## Sheets that contain gallium: interlayer binding energy and band gap

The numbers below are calculated, not measured: interlayer binding energy and band gap for 11 sheets that contain gallium, obtained with PBE+D3(BJ) in VASP.

```
crystal                              form  binding energy of the two layers (J/m²)  band gap (eV)
GaTlTeSe          turned 180°, Te over Ga                                   0.3184          0.000
GaSbTeSe2         turned 180°, Se over Se                                   0.4410          0.000
ScGaS3     turned 180°, S over a deeper S                                   0.3502          0.000
GaCBr             turned 180°, Br over Ga                                   0.2873          0.000
GaInTe2           turned 180°, Te over Ga                                   0.3022          0.811
Ga2TeSe     turned 180°, Se over a hollow                                   0.3063          0.884
GaInTeS      turned 180°, S over a hollow                                   0.3024          0.956
GaInSe2              parallel, Se over Se                                   0.1923          1.207
GaInSeS            turned 180°, S over Ga                                   0.2865          1.246
GaSe                 parallel, Se over Se                                   0.1964          1.658
GaS                turned 180°, S over Ga                                   0.2862          2.101
```

Looking down the columns, crystals with a larger band gap usually show a lower interlayer binding energy. Compare Ga2TeSe with GaCBr. Although Ga2TeSe has the larger band gap, 0.884 eV against 0.000 eV, its interlayer binding energy of 0.3063 J/m² is higher than that of GaCBr, 0.2873 J/m². We see the same kind of exception with GaS and GaInSe2. Although the band gap of GaS is larger (2.101 eV against 1.207 eV), its interlayer binding energy is higher: 0.2862 J/m² for GaS versus 0.1923 J/m² for GaInSe2.